### Change in volume per atom and distance to the site's neighbours of point defects in crystals that contain hafnium

Below are the change in volume per atom and distance to the site's neighbours of 12 point defects in crystals that contain hafnium, all calculated in GPAW at the PBE+D3(BJ) level.

| crystal | crystal structure | defect | change in volume (%) | mean distance to neighbours (Å) |
|---|---|---|---|---|
| Hf2Se3S | P-3m1 | Bi-doped, cell of 36 atoms | 0.75 | 3.0087 |
| Hf5Se8S2 | P3m1 | 4.17% Sb | -0.46 | 2.8803 |
| HfTeSe | P3m1 | Br-doped, cell of 27 atoms | 0.63 | 2.8002 |
| HfTi4Se10 | P-3m1 | 3.33% Sb | 0.12 | 2.7884 |
| HfTe2 | CdI2 type | V-doped, cell of 27 atoms | -1.57 | 2.7803 |
| HfWS4 | P-6m2 | 25% P | -2.48 | 2.7150 |
| Hf2TeSe3 | P-3m1 | 12.5% Nb | -2.47 | 2.6930 |
| ZrHfS4 | P-3m1 | As-doped, cell of 36 atoms | -0.71 | 2.6658 |
| HfSe2 | CdI2 type | Ti-doped, cell of 27 atoms | -1.55 | 2.5876 |
| Hf4TeSe6S | Pm | P-doped, cell of 24 atoms | -1.73 | 2.5426 |
| ZrHf3Se4S4 | P3m1 | P-doped, cell of 36 atoms | -1.10 | 2.5282 |
| HfVS4 | P-3m1 | Nb-doped, cell of 24 atoms | -2.59 | 2.4623 |

Crystals with a larger change in volume per atom mostly have a larger distance to the site's neighbours as well. P-doped ZrHf3Se4S4 goes against this: its change in volume per atom is larger than that of HfWS4 with 25% P (-1.10 % against -2.48 %), yet its distance to the site's neighbours is smaller (2.5282 Å against 2.7150 Å). For the 8 crystals that contain selenium, the change in volume per atom averages -0.73 %. For the others it averages -1.84 %. Of all entries, Bi-doped Hf2Se3S has the largest change in volume per atom, at 0.75 %, while Nb-doped HfVS4 has the smallest, at -2.59 %.